## Transverse speed of sound, shear modulus, longitudinal speed of sound and Poisson's ratio for a set of crystals of space group P3m1 that contain nitrogen

Each of the 14 crystals of space group P3m1 that contain nitrogen in the table was calculated with PET-MAD-S 1.6 using UPET, and the columns give their transverse speed of sound, shear modulus, longitudinal speed of sound and Poisson's ratio.

| crystal | transverse speed of sound (km/s) | shear modulus (GPa) | longitudinal speed of sound (km/s) | Poisson's ratio |
|---|---|---|---|---|
| TaNb2VN4 | 4.801 | 219.3 | 7.772 | 0.1915 |
| TiTa2Nb3N6 | 4.662 | 217.7 | 7.424 | 0.1743 |
| VW3CN3 | 3.440 | 163.1 | 6.215 | 0.2792 |
| ZrHfTiN3 | 3.967 | 140.6 | 6.770 | 0.2387 |
| AlWN2 | 3.865 | 133.1 | 6.865 | 0.2680 |
| Zr2MoCN2 | 4.008 | 121.1 | 7.346 | 0.2880 |
| HfTiTaN3 | 3.204 | 120.0 | 5.841 | 0.2849 |
| ZrHf3Nb2N6 | 3.228 | 112.6 | 5.889 | 0.2852 |
| YScGaN3 | 3.801 | 83.8 | 7.181 | 0.3054 |
| Ga2InN3 | 3.563 | 81.7 | 6.548 | 0.2898 |
| AlGa4BN6 | 3.781 | 76.8 | 7.588 | 0.3348 |
| HfCuN2 | 2.669 | 69.4 | 5.563 | 0.3504 |
| Al3P2N | 4.609 | 54.6 | 8.136 | 0.2637 |
| Ga3SbPN | 2.405 | 30.6 | 4.724 | 0.3250 |

On the whole, the longitudinal speed of sound is higher where the transverse speed of sound is higher. ZrHfTiN3 and AlGa4BN6 go against this trend. ZrHfTiN3 has the higher transverse speed of sound of the two (3.967 km/s against 3.781 km/s), yet its longitudinal speed of sound, 6.770 km/s, is lower than that of AlGa4BN6, 7.588 km/s.